Minimum direct gaps of crystals that contain oxygen

With the unnamed code, the minimum direct gaps were computed at the HSE06 level for 9 crystals that contain oxygen, which are collected in the following table. The geometries are those obtained from an earlier relaxation with r2SCAN. No calculation is required for the mean atomic mass, which is fixed by the formula.

| crystal | mean atomic mass (u) | minimum direct gap (eV) |
|---|---|---|
| HfO2 (Pnma) | 70.16 | 4.98 |
| BaBiAsO6 (P312) | 57.47 | 3.26 |
| V2MoO8 (Cmm2) | 29.62 | 2.68 |
| Sr2HfTiO6 (Amm2) | 49.76 | 4.65 |
| ZrSiO4 (I4_1/amd) | 30.55 | 6.73 |
| La2ZnSiO6 (R-3) | 46.73 | 5.93 |
| ZrHfO4 (Pc) | 55.62 | 5.86 |
| Nb2O5 (I4/mmm) | 37.97 | 2.36 |
| KLaZr2O6 (Pmm2) | 45.64 | 5.08 |

Of all entries, ZrSiO4 has the largest minimum direct gap, at 6.73 eV, and Nb2O5 the smallest, at 2.36 eV. The minimum direct gap and the mean atomic mass appear to be unrelated for the crystals listed here. A mean minimum direct gap of 5.89 eV is obtained for the 3 crystals that contain zirconium, compared with 3.98 eV for the others.